## Maximum gap near the Fermi level and maximum atomic spin moment of point defects in crystals that contain lithium, calculated values

The table below gives the maximum gap near the Fermi level and maximum atomic spin moment of 17 point defects in crystals that contain lithium, all calculated with PBEsol in CP2K. The crystal structures had been relaxed with r2SCAN before these calculations.

| crystal | crystal structure | defect | max. gap near the Fermi level (eV) | max. spin moment of an atom (μB) |
|---|---|---|---|---|
| LiO | P6_3/mmc | Li vacancy (site 2 of 2), cell of 31 atoms | 1.9 | 0.16 |
| Li2ZrTeO6 | R3 | V-doped, cell of 40 atoms | 2.6 | 0.24 |
| LiGe2N3 | Cmc2_1 | Sb-doped, cell of 36 atoms | 1.9 | 0.33 |
| LiBr | wurtzite | Br interstitial, cell of 37 atoms | 3.1 | 0.43 |
| RbLiSe | P4/nmm | Pt-doped, cell of 24 atoms | 0.6 | 0.50 |
| KLiNb2O6 | C2 | Ti-doped, cell of 30 atoms | 2.4 | 0.51 |
| LiSi2N3 | Cmc2_1 | H interstitial, cell of 37 atoms | 3.2 | 0.55 |
| LiBO2 | P2_1/c | Cl-doped, cell of 32 atoms | 2.6 | 0.59 |
| Li2TaSbO6 | R3 | Mo-doped, cell of 40 atoms | 2.3 | 0.76 |
| LiNbO3 | R3c | P-doped, cell of 40 atoms | 1.1 | 0.77 |
| LiNbCl6 | R-3 | W-doped, cell of 32 atoms | 1.8 | 0.78 |
| LiGaO2 | R-3m | N-doped, cell of 28 atoms | 2.6 | 0.79 |
| LiTaO3 | R3c | 16.7% N | 1.7 | 0.83 |
| LiHS | Pmc2_1 | H vacancy (site 1 of 2), cell of 23 atoms | 3.1 | 0.85 |
| LiF | wurtzite | O-doped, cell of 36 atoms | 5.0 | 0.95 |
| LiH2N | I-4 | 12.5% C | 1.5 | 0.98 |
| LiIO3 | P6_3 | Co-doped, cell of 30 atoms | 1.8 | 2.05 |

The maximum gap near the Fermi level does not follow the maximum atomic spin moment in any clear way in this set. O-doped LiF has the largest maximum gap near the Fermi level in the table (5.0 eV). The smallest maximum gap near the Fermi level belongs to Pt-doped RbLiSe (0.6 eV).